Logged here are 13 crystals that contain indium with their mean nearest-neighbour distance, formation energy and band gap, computed at the rSCAN level using VASP. Unlike the other columns, the mean atomic mass is not a computed quantity but follows from the formula.

```json
[
  {"crystal": "In2CO3 (P6_3/mcm)", "mean atomic mass (u)": 48.27, "mean nearest-neighbour distance (Å)": 1.801, "formation energy (eV/atom)": -1.060, "band gap (eV)": 0.000},
  {"crystal": "CaIn2 (P6_3/mmc)", "mean atomic mass (u)": 89.91, "mean nearest-neighbour distance (Å)": 3.036, "formation energy (eV/atom)": -0.568, "band gap (eV)": 0.000},
  {"crystal": "AlIn2Sb2N (I-4m2)", "mean atomic mass (u)": 85.69, "mean nearest-neighbour distance (Å)": 2.466, "formation energy (eV/atom)": 0.053, "band gap (eV)": 0.000},
  {"crystal": "YInN2 (P4/mmm)", "mean atomic mass (u)": 57.94, "mean nearest-neighbour distance (Å)": 2.393, "formation energy (eV/atom)": -0.950, "band gap (eV)": 0.000},
  {"crystal": "AlInSbAs (P3m1)", "mean atomic mass (u)": 84.62, "mean nearest-neighbour distance (Å)": 2.564, "formation energy (eV/atom)": -0.346, "band gap (eV)": 0.300},
  {"crystal": "InBP2 (P-4m2)", "mean atomic mass (u)": 46.89, "mean nearest-neighbour distance (Å)": 2.179, "formation energy (eV/atom)": -0.017, "band gap (eV)": 0.468},
  {"crystal": "YGaIn2N4 (Pm)", "mean atomic mass (u)": 55.54, "mean nearest-neighbour distance (Å)": 2.071, "formation energy (eV/atom)": -0.620, "band gap (eV)": 1.037},
  {"crystal": "YSc2InN4 (Pmm2)", "mean atomic mass (u)": 43.71, "mean nearest-neighbour distance (Å)": 2.275, "formation energy (eV/atom)": -1.554, "band gap (eV)": 1.152},
  {"crystal": "ScGaIn2N4 (Pm)", "mean atomic mass (u)": 50.04, "mean nearest-neighbour distance (Å)": 2.039, "formation energy (eV/atom)": -0.663, "band gap (eV)": 1.352},
  {"crystal": "Al3Ga3In2N8 (Pm)", "mean atomic mass (u)": 39.49, "mean nearest-neighbour distance (Å)": 1.929, "formation energy (eV/atom)": -0.849, "band gap (eV)": 1.504},
  {"crystal": "ScInN2 (P-4m2)", "mean atomic mass (u)": 46.95, "mean nearest-neighbour distance (Å)": 2.120, "formation energy (eV/atom)": -0.994, "band gap (eV)": 1.637},
  {"crystal": "AlInO3 (C2/m)", "mean atomic mass (u)": 37.96, "mean nearest-neighbour distance (Å)": 1.921, "formation energy (eV/atom)": -2.503, "band gap (eV)": 2.870},
  {"crystal": "ScInO3 (R3c)", "mean atomic mass (u)": 41.55, "mean nearest-neighbour distance (Å)": 2.079, "formation energy (eV/atom)": -2.851, "band gap (eV)": 3.488}
]
```

On the whole, crystals with a larger band gap have a lower mean atomic mass. The tendency is not without exceptions. It does not hold for ScGaIn2N4 against InBP2: band gap 1.352 eV against 0.468 eV, but mean atomic mass 50.04 u against 46.89 u, so the mean atomic mass of ScGaIn2N4 is higher. The 3 crystals that contain oxygen have a mean band gap of 2.119 eV, against 0.745 eV for the others. A caution: some of these crystals exist only on paper, and calculations like these cannot show whether they can be made.